For 13 crystals of two elements, the elastic constant C12, mean nearest-neighbour distance and elastic constant C13 were calculated with PET-MAD-S 1.6 using UPET. The results are given below.

```
crystal  structure  C12 (GPa)  mean nearest-neighbour distance (Å)  C13 (GPa)
SrGa2       P6/mmm       18.9                                 2.80         24
Li5Sb          R32       25.5                                 2.82         12
CdSe        P3_221       26.3                                 2.67         36
Sn3P4       P6_3/m       38.4                                 2.51         30
Lu2Mg          R32       49.5                                 3.31         21
Si7Sn        I-42m       55.7                                 2.39         56
WGe2        I4/mmm      104.3                                 2.67         82
Ta4Al3      P6/mmm      123.8                                 2.64         60
TaAg2       P6_422      135.2                                 2.80        101
NbCu2       P6_422      146.4                                 2.57         93
MoN        WC type      173.6                                 2.18        166
TaCu        P4/nmm      193.2                                 2.65        118
TaIr2       P6_422      266.8                                 2.69        175
```

The elastic constant C12 ranges from 18.9 GPa for SrGa2 to 266.8 GPa for TaIr2. As a rule, though with exceptions, the crystals with a higher elastic constant C13 also have a higher elastic constant C12. The tendency does not hold for CdSe and Lu2Mg. Although CdSe has the higher elastic constant C13, 36 GPa compared with 21 GPa, its elastic constant C12 of 26.3 GPa is lower than the 49.5 GPa of Lu2Mg. For the 4 crystals that contain tantalum, the mean elastic constant C12 is 179.8 GPa. For the remaining crystals it is 71.0 GPa.